All values of formation energy and elastic constant C13 in the table refer to 11 crystals that contain phosphorus and were computed with MACE at the MACE-MPA-0 level. Calculations of this kind do not show whether all of these crystals can be made, and some of them exist only on paper.

```
crystal,formation energy (eV/atom),C13 (GPa)
GaNi7P2 (I4/mmm),-0.4528,156.41
Al5Ga5P2C6 (P3m1),0.1432,86.86
LaCuPO (R-3m),-1.8306,74.90
YSc2Al2P5 (R3m),-0.9673,58.31
Ga3AsPN (P3m1),-0.1990,51.43
Al7Sb3P4 (R3m),-0.3570,47.47
MgGa2P2 (R-3m),-0.3914,40.43
AlIn5As2P4 (P3m1),-0.2740,35.39
CdSnP2 (R3m),-0.0498,31.98
KLi2PS4 (I-42m),-0.9771,19.25
ScAgPBr (R3m),-0.9758,-3.10
```

Of all entries, Al5Ga5P2C6 shows the highest formation energy, 0.1432 eV/atom, and LaCuPO the lowest, -1.8306 eV/atom. The data do not reveal a clear dependence of the formation energy on the elastic constant C13. The 4 crystals that contain gallium have a mean formation energy of -0.2250 eV/atom, while the remaining ones average -0.7759 eV/atom.